The following table gives calculated values for 19 crystals that contain vanadium: the densities of states near the Fermi level, obtained with LDA in FLEUR. Before these calculations, the structures had been relaxed with r2SCAN. The mean atomic mass is not a result of the calculations. It follows directly from the chemical formula.

| crystal | mean atomic mass (u) | DOS within 0.2 eV of the Fermi level (states/eV per atom) |
|---|---|---|
| TaVRu2 (P4/mmm) | 108.5 | 0.978 |
| VRu (CsCl type) | 76.0 | 1.580 |
| VW2Si4Ge2 (C2/m) | 75.1 | 0.323 |
| Ta2VC3 (Immm) | 74.8 | 0.441 |
| V2RuMo (Heusler) | 74.7 | 0.556 |
| V3Sn (P6_3/mmc) | 67.9 | 1.405 |
| VW2Si6 (Immm) | 65.2 | 0.307 |
| HfVCN (R3m) | 63.9 | 0.459 |
| TiVNiGe (Pmn2_1) | 57.5 | 1.022 |
| VNi2 (Immm) | 56.1 | 0.867 |
| V3Cu (Pm-3n) | 54.1 | 1.808 |
| VWO4 (I-4m2) | 49.8 | 0.355 |
| Nb4VC2N3 (P-6m2) | 48.9 | 0.504 |
| VMoN2 (Pmma) | 43.7 | 0.494 |
| NbVC2 (R-3m) | 42.0 | 0.511 |
| ZrTiVN3 (P3m1) | 38.7 | 0.531 |
| V2AlC (P6_3/mmc) | 35.2 | 0.561 |
| VN (rock salt) | 32.5 | 0.833 |
| VAlO3 (cubic perovskite) | 25.2 | 0.598 |

- No clear connection between the mean atomic mass and the density of states near the Fermi level can be read from this table.
- Although VRu and V2RuMo are nearly equal in mean atomic mass, 76.0 u against 74.7 u, they differ clearly in density of states near the Fermi level, 1.580 states/eV per atom against 0.556 states/eV per atom.
- If we take only the 3 crystals that contain tungsten, the mean density of states near the Fermi level is 0.328 states/eV per atom. The crystals outside this group give a mean of 0.822 states/eV per atom.
- Of the crystals in the table, V3Cu has the highest density of states near the Fermi level (1.808 states/eV per atom) and VW2Si6 has the lowest density of states near the Fermi level (0.307 states/eV per atom).